This table covers 14 films that contain antimony. Listed are mean nearest-neighbour distance and ionisation energy, calculated at the PBE level with the unnamed plane-wave code.

| crystal | crystal structure | film | mean nearest-neighbour distance (Å) | ionisation energy (eV) |
|---|---|---|---|---|
| InSb(110) | – | 12 Å, Sb at the surface | 2.86 | 4.53 |
| GaAlSb2(11-20) | R3m | 6.6 Å | 2.68 | 4.75 |
| Ga2BiSb(11-20) | R3m | 11.2 Å | 2.71 | 4.24 |
| Ga3SbAs2(11-20) | P3m1 | 8.4 Å | 2.51 | 4.78 |
| LiSbSe2(010) | P2_1/m | 11.5 Å | 2.62 | 4.89 |
| AlInSbAs(11-20) | P3m1 | 13.0 Å | 2.57 | 4.89 |
| Al4SbAsP2(11-20) | R3m | 4.1 Å | 2.37 | 5.64 |
| Sb2As2Te3S3(010) | C2/m | 6.0 Å | 2.51 | 4.73 |
| Al3SbAs2(11-20) | P3m1 | 10.3 Å | 2.50 | 5.04 |
| Al6SbAs3P2(010) | Cm | 12.1 Å | 2.41 | 5.25 |
| GaSb(110) | zinc blende | 6.6 Å | 2.68 | 4.59 |
| In2SbP(11-20) | P3m1 | 8.9 Å | 2.63 | 4.94 |
| ZnCdSb4(110) | F222 | 6.9 Å | 2.75 | 4.40 |
| Ba3SbN(11-20) | P6_3/mmc | 7.6 Å | 2.82 | 2.42 |

In most pairs of crystals, the one with the larger mean nearest-neighbour distance has the lower ionisation energy. The tendency does not hold for In2SbP(11-20) and Sb2As2Te3S3(010). With mean nearest-neighbour distance values of 2.63 Å and 2.51 Å, the ionisation energy of In2SbP(11-20) is higher: 4.94 eV against 4.73 eV.

Of all entries, Al4SbAsP2(11-20) shows the highest ionisation energy and Ba3SbN(11-20) the lowest: 5.64 eV against 2.42 eV. Of the crystals, 3 contain phosphorus. Their ionisation energy averages 5.28 eV, against 4.48 eV for the remainder.